### Crystals of space group P3m1 compared by density and volume per atom

What follows is a table of 11 crystals of space group P3m1. For each, the density and volume per atom come from calculations with SevenNet-l3i5, carried out in SevenNet.

| crystal | density (g/cm³) | volume per atom (Å³) |
|---|---|---|
| Co3Ni2Pd5 | 10.24 | 13.40 |
| CoCuAgPd | 8.96 | 15.60 |
| GaInBN3 | 5.86 | 11.20 |
| TiCrAlC | 4.61 | 12.50 |
| GaIn2P3 | 4.42 | 24.58 |
| ScAl2InN4 | 4.33 | 12.93 |
| TiSi3SnC3 | 4.17 | 14.30 |
| Si3Ge4C | 4.14 | 19.38 |
| SrGaSiH | 4.10 | 18.88 |
| Al8As7P | 3.46 | 23.12 |
| MgSiN2 | 2.98 | 11.21 |

No crystal here exceeds GaIn2P3 in volume per atom, which reaches 24.58 Å³, and none falls below GaInBN3, at 11.20 Å³. The density does not appear to follow the volume per atom in any clear way for this set of crystals. The relation behind all of this is straightforward: density is mean atomic mass divided by volume per atom. If mass is expressed in u and volume in Å³, multiplying by 1.6605 gives g/cm³. Of the crystals in the table, 3 contain nitrogen. Their mean volume per atom is 11.78 Å³, against 17.72 Å³ for the others.